Density of states near the Fermi level, maximum atomic spin moment and degree of spin polarisation near the Fermi level across crystals of space group P4/mmm, calculated values

I ran PBE calculations in CP2K 2026.2 for 13 crystals of space group P4/mmm and collected their density of states near the Fermi level, maximum atomic spin moment and degree of spin polarisation near the Fermi level in the table below. Structural relaxation was done separately, with PBEsol, before the calculations reported here. The mean atomic mass in the table is not a calculated result. It follows directly from the chemical formula.

```
crystal,DOS within 0.2 eV of the Fermi level (states/eV per atom),max. spin moment of an atom (μB),mean atomic mass (u),degree of spin polarisation (%)
Fe2CoRu,1.185,2.78,67.92,2.78
Mn2CoAu,0.437,3.71,91.44,16.38
Sr2MnFeO6,0.150,3.42,38.20,18.14
ZrRuPb2O6,0.310,1.14,70.27,20.01
MnAl5Co2Ni2,0.487,2.36,42.51,22.08
TaVFe2,0.815,0.44,85.90,23.83
Co5Si3Ge2,0.506,0.71,52.42,24.98
CrWSe6,0.949,2.56,88.71,39.68
La2ScRuO6,0.293,0.70,51.98,42.09
Mg2VFeO6,0.266,2.75,25.14,52.87
AlFe3Co2,0.767,2.73,52.06,54.30
Fe2CoPd,0.917,2.81,69.26,67.58
Fe6AuPt,0.964,2.71,90.89,67.90
```

No crystal in the table exceeds Mn2CoAu in maximum atomic spin moment (3.71 μB), and none falls below TaVFe2 (0.44 μB). Comparing degree of spin polarisation near the Fermi level with maximum atomic spin moment across these crystals gives no recognisable trend. Averaged over the 3 crystals that contain manganese, the maximum atomic spin moment is 3.16 μB, against 1.93 μB for the rest.